A table of density of states near the Fermi level and work function for films that contain indium

Below are 9 films that contain indium with their density of states near the Fermi level and work function, calculated with LDA using SIESTA. Relaxation of the structures was done separately, with PBE.

| crystal | crystal structure | film | DOS within 0.2 eV of the Fermi level (states/eV per atom) | work function (eV) |
|---|---|---|---|---|
| NaIn(110) | CsCl type | 13.4 Å | 0.53 | 2.574 |
| In3Ag5(11-20) | P-3m1 | 7.8 Å | 0.32 | 4.211 |
| InSn(110) | P4/mmm | 7.0 Å | 0.46 | 4.114 |
| InAg(100) | – | 7 Å, In at the surface | 0.42 | 4.340 |
| Ga2InAg3(100) | – | 7 Å, Ga at the surface | 0.38 | 4.511 |
| InCuHg2P2(001) | – | 7 Å, Hg at the surface | 0.50 | 4.661 |
| InAgAu3(11-20) | P3m1 | 6.9 Å | 0.40 | 4.900 |
| Al2InAg3(100) | – | 7 Å, Al at the surface | 0.34 | 4.476 |
| InAg3Sn2(100) | – | 7 Å, Sn at the surface | 0.57 | 4.385 |

- The range of work function runs from 2.574 eV for NaIn(110) up to 4.900 eV for InAgAu3(11-20).
- Sorting by work function leaves the density of states near the Fermi level scattered without a visible pattern.
- Compare InAg(100) and InAg3Sn2(100). Their work function is nearly equal, 4.340 eV and 4.385 eV, while their density of states near the Fermi level clearly differs, 0.42 states/eV per atom and 0.57 states/eV per atom.
- The 6 crystals that contain silver have a mean work function of 4.471 eV, the rest one of 3.783 eV.